Density and mean nearest-neighbour distance computed for crystals of space group P31m

What follows are calculated density and mean nearest-neighbour distance for 10 crystals of space group P31m. I did the calculations in MACE 0.3.16 at the MACE-MPA-0 level. Unlike the other columns, the mean atomic mass needs no calculation. The formula determines it.

| crystal | density (g/cm³) | mean atomic mass (u) | mean nearest-neighbour distance (Å) |
|---|---|---|---|
| Na2SO | 2.2 | 23.51 | 2.050 |
| Na2SeO | 2.9 | 35.24 | 2.118 |
| Na2TeO | 3.4 | 47.39 | 2.180 |
| Al5GaAs6 | 3.8 | 54.51 | 2.480 |
| In6PN5 | 6.3 | 65.83 | 2.212 |
| Ga5BAs6 | 5.1 | 67.41 | 2.343 |
| Al2Ga3InAs6 | 4.7 | 68.96 | 2.495 |
| SiGe8Sn3 | 5.1 | 80.44 | 2.521 |
| Mg3Zn2CdTe6 | 4.5 | 90.14 | 2.753 |
| PtBi2 | 12.5 | 204.35 | 2.813 |

There is a loose tendency for crystals with a larger mean nearest-neighbour distance to have a higher mean atomic mass too. Al5GaAs6 and In6PN5 don't fit the trend. Although Al5GaAs6 has the larger mean nearest-neighbour distance (2.480 Å versus 2.212 Å), its mean atomic mass is lower: 54.51 u against 65.83 u. Of all the crystals here, PtBi2 has the largest mean nearest-neighbour distance, 2.813 Å, and Na2SO the smallest mean nearest-neighbour distance, 2.050 Å.